Volume per atom, density of states near the Fermi level and Fermi velocity of crystals that contain palladium

The following table covers 10 crystals that contain palladium. Their volume per atom, density of states near the Fermi level and Fermi velocity are not measured values but results of BEEF-vdW calculations that I carried out with VASP.

```json
[
  {"crystal": "Pd3Pt", "structure": "Cu3Au type", "volume per atom (Å³)": 15.7, "DOS within 0.2 eV of the Fermi level (states/eV per atom)": 2.155, "mean Fermi velocity (×10⁵ m/s)": 2.42},
  {"crystal": "AuPd3", "structure": "I4/mmm", "volume per atom (Å³)": 16.4, "DOS within 0.2 eV of the Fermi level (states/eV per atom)": 1.720, "mean Fermi velocity (×10⁵ m/s)": 2.15},
  {"crystal": "AlCuPd2", "structure": "Heusler", "volume per atom (Å³)": 14.3, "DOS within 0.2 eV of the Fermi level (states/eV per atom)": 0.423, "mean Fermi velocity (×10⁵ m/s)": 7.42},
  {"crystal": "TaPd", "structure": "P4/mmm", "volume per atom (Å³)": 16.6, "DOS within 0.2 eV of the Fermi level (states/eV per atom)": 0.796, "mean Fermi velocity (×10⁵ m/s)": 4.87},
  {"crystal": "CuPd2Sn", "structure": "Heusler", "volume per atom (Å³)": 16.2, "DOS within 0.2 eV of the Fermi level (states/eV per atom)": 0.406, "mean Fermi velocity (×10⁵ m/s)": 8.76},
  {"crystal": "CuPd2Ge", "structure": "Heusler", "volume per atom (Å³)": 14.7, "DOS within 0.2 eV of the Fermi level (states/eV per atom)": 0.514, "mean Fermi velocity (×10⁵ m/s)": 6.58},
  {"crystal": "TiPd", "structure": "Pmma", "volume per atom (Å³)": 15.9, "DOS within 0.2 eV of the Fermi level (states/eV per atom)": 1.319, "mean Fermi velocity (×10⁵ m/s)": 2.74},
  {"crystal": "AuPd", "structure": "CsCl type", "volume per atom (Å³)": 17.3, "DOS within 0.2 eV of the Fermi level (states/eV per atom)": 0.787, "mean Fermi velocity (×10⁵ m/s)": 4.09},
  {"crystal": "InCuPd2", "structure": "Heusler", "volume per atom (Å³)": 16.2, "DOS within 0.2 eV of the Fermi level (states/eV per atom)": 0.416, "mean Fermi velocity (×10⁵ m/s)": 8.01},
  {"crystal": "Pd3Sn", "structure": "Fm-3m", "volume per atom (Å³)": 16.9, "DOS within 0.2 eV of the Fermi level (states/eV per atom)": 0.444, "mean Fermi velocity (×10⁵ m/s)": 7.95}
]
```

- The Fermi velocity is highest for CuPd2Sn and lowest for AuPd3, with values of 8.76 ×10⁵ m/s and 2.15 ×10⁵ m/s.
- A higher Fermi velocity usually goes with a lower density of states near the Fermi level in this table.
- The tendency does not hold for Pd3Pt and AuPd3. The Fermi velocity is 2.42 ×10⁵ m/s for Pd3Pt and 2.15 ×10⁵ m/s for AuPd3, so it is higher for Pd3Pt, whereas the density of states near the Fermi level of Pd3Pt (2.155 states/eV per atom) is higher than that of AuPd3 (1.720 states/eV per atom).
- Of the crystals in the table, 4 contain copper. Their mean Fermi velocity is 7.69 ×10⁵ m/s, compared with 4.04 ×10⁵ m/s for the remaining ones.